Below you will find 7 crystals that contain chlorine. Their band gaps were calculated with r2SCAN, and VASP was the program used. Before these calculations, the crystal structures had been relaxed with PBEsol. Keep in mind that the mean atomic mass needs no calculation of this kind, since the formula already fixes it.

| crystal | structure | band gap (eV) | mean atomic mass (u) |
|---|---|---|---|
| Na2PClO8 | P3 | 0.00 | 20 |
| Co2NCl | P3m1 | 0.00 | 42 |
| Pt2NCl | P-4m2 | 0.00 | 110 |
| AgCl | rock salt | 1.43 | 72 |
| LuCuNCl | P3m1 | 2.07 | 72 |
| BaCl2 | Pnma | 5.54 | 69 |
| SrCl2 | fluorite | 5.97 | 53 |

In this set of crystals, the band gap does not tell us much about the mean atomic mass. The two show no clear connection. If we average separately, the 3 crystals that contain nitrogen reach a mean band gap of 0.69 eV, and the rest reach 3.23 eV.